**Minimum direct gap, ionisation energy and electron affinity of films that contain iodine**

For 13 films that contain iodine, the minimum direct gap, ionisation energy and electron affinity were calculated with HSE06@PBE in GPAW 26.7.0 and are given in the table. The crystal structures had been relaxed beforehand with a different method, PBE.

| crystal | crystal structure | film | minimum direct gap (eV) | ionisation energy (eV) | electron affinity (eV) |
|---|---|---|---|---|---|
| AgIO4(110) | I-42m | 14.7 Å | 2.31 | 7.98 | 6.006 |
| Cs2SnI4Br2(101) | I4/mmm | 13.6 Å | 1.40 | 6.33 | 4.928 |
| Cs2PtI2Br4(110) | – | 8 Å, I at the surface | 1.88 | 6.37 | 4.560 |
| BiSI(010) | Pnma | 4.2 Å | 2.62 | 6.86 | 4.234 |
| BiSb2I2Br(100) | P2_1 | 8.7 Å | 1.85 | 5.81 | 3.985 |
| Zn2As3I(001) | C2/c | 3.9 Å | 2.14 | 5.43 | 3.615 |
| Ag2IBr(100) | P4/nmm | 4.3 Å | 3.08 | 6.49 | 3.405 |
| Mg2AsI(11-20) | R3m | 4.5 Å | 2.86 | 5.71 | 3.133 |
| Li4ICl3(10-10) | – | 14 Å, I at the surface | 4.34 | 6.31 | 1.974 |
| CaIF(11-20) | P6_3/mmc | 11.0 Å | 4.72 | 6.55 | 1.829 |
| RbNaICl(110) | P4mm | 6.5 Å | 4.99 | 6.62 | 1.635 |
| KI(001) | rock salt | 18.0 Å | 4.79 | 6.41 | 1.621 |
| Li5I3Cl2(110) | – | 11 Å, Cl at the surface | 3.77 | 5.37 | 1.599 |

As a tendency, the electron affinity and the minimum direct gap move in opposite directions. The tendency does not hold for AgIO4(110) and BiSb2I2Br(100). Although AgIO4(110) has a larger electron affinity, 6.006 eV against 3.985 eV, its minimum direct gap of 2.31 eV is larger than the 1.85 eV of BiSb2I2Br(100).